# Crystals of space group P-4m2, computed volume per atom and minimum direct gap

Below are the volume per atom and minimum direct gap of 6 crystals of space group P-4m2, each obtained from an LDA calculation in VASP.

| crystal | volume per atom (Å³) | minimum direct gap (eV) |
|---|---|---|
| ZrSiO4 | 9.75 | 2.269 |
| HfTiO4 | 9.95 | 2.400 |
| Hf3TiO8 | 10.25 | 2.312 |
| MgCdS2 | 22.95 | 2.020 |
| MgCdSe2 | 26.34 | 1.407 |
| MgCdTe2 | 32.79 | 1.436 |

MgCdTe2 has the largest volume per atom in the table (32.79 Å³), and ZrSiO4 has the smallest volume per atom (9.75 Å³). Where the volume per atom is larger, the minimum direct gap is usually smaller. HfTiO4 has a larger volume per atom than ZrSiO4 (9.95 Å³ against 9.75 Å³). Its minimum direct gap is nevertheless larger: 2.400 eV against 2.269 eV. Of the listed crystals, 3 contain cadmium. Their mean volume per atom is 27.36 Å³, against 9.98 Å³ for the remainder.